Calculated values of the distance to the site's neighbours and substitution energy are presented for 6 point defects in crystals that contain selenium. The calculations were carried out with VASP at the optPBE-vdW level.

| crystal | crystal structure | defect | mean distance to neighbours (Å) | substitution energy (eV) |
|---|---|---|---|---|
| PtSe2 | CdI2 type | Li-doped, cell of 27 atoms | 2.65 | 0.06 |
| Cu2ZnSnSe4 | I-42m | Sb-doped, cell of 32 atoms | 2.73 | 0.94 |
| Mg2GaCuSe4 | I-42m | I-doped, cell of 40 atoms | 2.89 | 1.08 |
| WMo2Te4Se2 | P-6m2 | Sb-doped, cell of 36 atoms | 2.77 | 2.69 |
| ZnSe | wurtzite | Sn-doped, cell of 36 atoms | 2.65 | 3.57 |
| ZrSe2 | CdI2 type | Cu-doped, cell of 27 atoms | 2.66 | 5.39 |

Values of the substitution energy range from 0.06 eV for Li-doped PtSe2 to 5.39 eV for Cu-doped ZrSe2. The substitution energy and the distance to the site's neighbours do not appear to be related in any systematic way here. Only neutral defects are considered, and their energies correspond to atoms being exchanged with the pure elements.